Crystals of space group R-3c that contain oxygen compared by lattice parameter a and band gap

The table below lists the lattice parameter a and band gap of 7 crystals of space group R-3c that contain oxygen, calculated with PBEsol in the unnamed code.

| crystal | a (Å) | band gap (eV) |
|---|---|---|
| LaMnO3 | 5.504 | 0.0 |
| LaNiO3 | 5.409 | 0.0 |
| TiHgO3 | 5.363 | 1.5 |
| TaAgO3 | 5.477 | 1.8 |
| LiNbO3 | 5.182 | 2.6 |
| CdCO3 | 4.942 | 2.8 |
| LaGaO3 | 5.523 | 3.7 |

No consistent pattern links the lattice parameter a to the band gap among these crystals.

PBEsol typically underestimates band gaps compared with measurement.